## Calculated volume per atom and band gap of crystals that contain antimony

This table holds volume per atom and band gap for 16 crystals that contain antimony. The calculations used r2SCAN+D3(BJ)-ATM as implemented in the unnamed code.

```
crystal              volume per atom (Å³)  band gap (eV)
In5SbAs4 (Imm2)                      29.4           0.00
Ga3InSb3As (Amm2)                    28.6           0.00
In4SbN3 (P-43m)                      19.4           0.00
In8Ge2Sb4SeS (Amm2)                  31.6           0.00
In4SbAs3 (P-43m)                     29.8           0.00
Th5Sb3 (P6_3/mcm)                    30.4           0.00
Al2InBSb4 (R3m)                      27.7           0.00
In4SbAsP2 (Pmm2)                     28.3           0.21
GaSb (zinc blende)                   28.5           0.51
ZnAlSbSe (R3m)                       25.9           0.60
B6Sb5P (P31m)                        16.6           0.94
Al4SbAs2P (Amm2)                     23.6           1.05
Al3GaSb2AsP (Pm)                     24.9           1.08
Ga2SbP (I-42d)                       23.8           1.27
Sn2Sb2O7 (Fd-3m)                     13.2           2.39
RbSbF6 (R-3)                         15.7           6.29
```

Of the crystals, 7 contain indium. Their mean band gap is 0.03 eV, against 1.57 eV for the others. A larger band gap tends to go with a smaller volume per atom. The trend fails for GaSb and In4SbN3. GaSb has the larger band gap of the two, 0.51 eV against 0.00 eV. Still, its volume per atom is larger, at 28.5 Å³ against 19.4 Å³.